Maximum gap near the Fermi level and substitution energy across mercury-doped crystals that contain phosphorus

What follows are the calculated maximum gap near the Fermi level and substitution energy of 10 mercury-doped crystals that contain phosphorus. The method was PBEsol, and the program was Quantum ESPRESSO.

| crystal | crystal structure | defect | max. gap near the Fermi level (eV) | substitution energy (eV) |
|---|---|---|---|---|
| Ga4In2AsP5 | Cm | Hg-doped, cell of 24 atoms | 0.4 | 1.1 |
| AlInP2 | R3m | Hg-doped, cell of 28 atoms | 1.1 | 1.4 |
| AlGaIn3P5 | R3m | Hg-doped, cell of 40 atoms | 0.8 | 1.5 |
| Ga3InP4 | R3m | Hg-doped, +3% biaxial strain in the (0001) plane, cell of 32 atoms | 0.5 | 1.6 |
| Al2PN | P3m1 | Hg-doped, −0.5% biaxial strain in the (0001) plane, cell of 36 atoms | 0.2 | 1.9 |
| AlGa2As2P | I-4m2 | Hg-doped, cell of 30 atoms | 1.0 | 1.9 |
| AlGaInP3 | P3m1 | Hg-doped, cell of 36 atoms | 0.8 | 2.0 |
| BPS4 | I-4 | Hg-doped, cell of 30 atoms | 2.1 | 2.3 |
| GaAlP2 | P3m1 | Hg-doped, cell of 36 atoms | 1.3 | 2.3 |
| Al2AsPO8 | I-4 | Hg-doped, cell of 24 atoms | 2.9 | 8.8 |

At the top of the substitution energy scale sits Hg-doped Al2AsPO8, with 8.8 eV. At the bottom sits Hg-doped Ga4In2AsP5, with 1.1 eV. As a rule, the maximum gap near the Fermi level is larger where the substitution energy is higher. Compare Hg-doped Al2PN with Hg-doped AlInP2. The substitution energy is 1.9 eV for Hg-doped Al2PN and 1.4 eV for Hg-doped AlInP2. The maximum gap near the Fermi level is 0.2 eV for Hg-doped Al2PN and 1.1 eV for Hg-doped AlInP2. So Hg-doped Al2PN has the higher substitution energy but the smaller maximum gap near the Fermi level. Among the crystals, 3 contain arsenic. Their mean substitution energy is 3.9 eV, compared with 1.9 eV for the others. Each defect is neutral. Its energy counts atoms as exchanged with the pure elements.